**The electron affinity, minimum direct gap and ionisation energy of films that contain aluminium**

This step of the workflow collects the electron affinity, minimum direct gap and ionisation energy of 15 films that contain aluminium, each calculated with LDA using SIESTA. The crystal structures used here were relaxed beforehand with PBEsol.

```
crystal            crystal structure    film  electron affinity (eV)  minimum direct gap (eV)  ionisation energy (eV)
GaAlAs2(11-20)                   R3m   6.0 Å                     5.1                     0.41                     5.3
AlB3N4(11-20)                   P3m1   5.4 Å                     3.4                     2.54                     5.8
Al5GaN6(10-10)                  P31m   4.7 Å                     3.7                     1.98                     5.7
AlGa2In2P5(11-20)                R3m   7.9 Å                     4.2                     1.58                     5.4
CaAlAs(11-20)                   P3m1   9.9 Å                     3.3                     0.61                     3.6
AlGa2As3(010)                   Imm2   6.0 Å                     5.1                     0.68                     5.3
Ga3AlN4(010)                      Cm   4.7 Å                     4.3                     1.49                     5.8
AlGa4InAs6(010)                   Cm   6.1 Å                     5.1                     0.49                     5.3
AlH3(010)                       Pnnm  11.0 Å                     3.7                     2.60                     6.2
GaAlP2(11-20)                   P3m1   7.7 Å                     4.0                     1.78                     5.7
Al3Ga2As3P2(010)                  Cm   5.9 Å                     5.1                     0.61                     5.4
Al2O3(001)                      C2/m  10.9 Å                     4.2                     2.77                     7.0
Al2GaIn2As5(010)                  Cm   4.1 Å                     3.7                     1.86                     5.4
Al2InSbAs2(100)                 Imm2   4.2 Å                     3.9                     1.47                     5.3
YAlO3(100)                      Pnma   8.0 Å                     3.1                     3.49                     6.6
```

As a general tendency, the ionisation energy and the minimum direct gap rise together: crystals whose ionisation energy is higher usually have a larger minimum direct gap. This does not hold for Ga3AlN4(010) and Al2GaIn2As5(010). Although Ga3AlN4(010) has the higher ionisation energy of the two (5.8 eV against 5.4 eV), its minimum direct gap is smaller, at 1.49 eV against 1.86 eV. Likewise, GaAlAs2(11-20) has a higher ionisation energy than CaAlAs(11-20) (5.3 eV and 3.6 eV), while its minimum direct gap is smaller than that of CaAlAs(11-20) (0.41 eV and 0.61 eV). Taken together, the 7 crystals in the table that contain arsenic have a mean minimum direct gap of 0.88 eV. For the other crystals, the mean is 2.28 eV. At 3.49 eV, the minimum direct gap of YAlO3(100) is the largest in this set, while GaAlAs2(11-20) has the smallest minimum direct gap, 0.41 eV. Compare AlGa4InAs6(010) and Al2GaIn2As5(010): the ionisation energy is nearly equal (5.3 eV and 5.4 eV), yet the minimum direct gap differs clearly (0.49 eV and 1.86 eV).